Table of formation energy and net spin moment per atom for crystals that contain cadmium

The table lists formation energy and net spin moment per atom for 8 crystals that contain cadmium, all calculated with PBE+U in VASP.

| crystal | structure | formation energy (eV/atom) | net moment per atom (μB) |
|---|---|---|---|
| Mn3CdO7 | R-3 | −1.762 | 0.818 |
| CdFeAg2F7 | Imma | −2.077 | 0.000 |
| CaCr4CdO8 | Pmmn | −2.389 | 0.000 |
| BaCr6Cd2O12 | P-6 | −2.210 | 0.857 |
| EuCdNi2Cu3 | Pnma | −0.102 | 0.000 |
| Na2CrCdF7 | Ima2 | −2.885 | 0.273 |
| CdNi4O7 | C2/c | −0.836 | 0.000 |
| V2Cd2FeO8 | Cmce | −1.978 | 0.308 |

Plotted against each other, net spin moment per atom and formation energy scatter without a clear trend in this set.